Crystals of three elements: volume per atom and density

The values below are calculated, not measured. They give the volume per atom and density of 15 crystals of three elements, from PBEsol runs in VASP. Unlike the other columns, the mean atomic mass follows directly from the formula.

| crystal | structure | mean atomic mass (u) | volume per atom (Å³) | density (g/cm³) |
|---|---|---|---|---|
| B7PN6 | I-4m2 | 13.6 | 6.6 | 3.45 |
| AlInS3 | Cm | 47.6 | 20.7 | 3.82 |
| GaIn3O6 | R3 | 51.0 | 11.9 | 7.09 |
| Zr3Hf2N5 | Immm | 70.1 | 11.6 | 10.02 |
| HfTiN | Pm | 80.1 | 13.5 | 9.82 |
| Na2HgSe2 | I4/mmm | 80.9 | 29.2 | 4.60 |
| Al4InSb5 | R3m | 83.2 | 30.3 | 4.55 |
| LiZn2Pt | Heusler | 83.2 | 13.6 | 10.16 |
| TaGa2Ni | I4/mmm | 94.8 | 14.4 | 10.95 |
| Ag6TeSe5 | P3m1 | 97.5 | 24.9 | 6.51 |
| Al3Ni2Au3 | P4mm | 98.7 | 14.4 | 11.39 |
| RbGa6Au4 | P-6m2 | 117.4 | 19.1 | 10.18 |
| Lu2YCd3 | P-3m1 | 129.3 | 24.1 | 8.92 |
| TaWMo3 | Cm | 130.5 | 15.8 | 13.70 |
| LiPdPt3 | R3m | 139.7 | 14.4 | 16.15 |

The density is highest for LiPdPt3 (16.15 g/cm³) and lowest for B7PN6 (3.45 g/cm³). The density and the mean atomic mass tend to rise together. A higher density usually comes with a higher mean atomic mass. Among the departures from this tendency is Zr3Hf2N5. Its density of 10.02 g/cm³ exceeds the 6.51 g/cm³ of Ag6TeSe5, whereas its mean atomic mass (70.1 u) is lower than the 97.5 u found for Ag6TeSe5. The atoms of Ag6TeSe5 are heavier, yet Ag6TeSe5 is less dense than Zr3Hf2N5. The reason is that they take up more room. The volume per atom is 24.9 Å³ for Ag6TeSe5 and 11.6 Å³ for Zr3Hf2N5. Density is mean atomic mass divided by volume per atom, so the larger volume outweighs the higher mass. The mean density is 5.15 g/cm³ for the 3 crystals that contain indium, and 9.65 g/cm³ for the rest.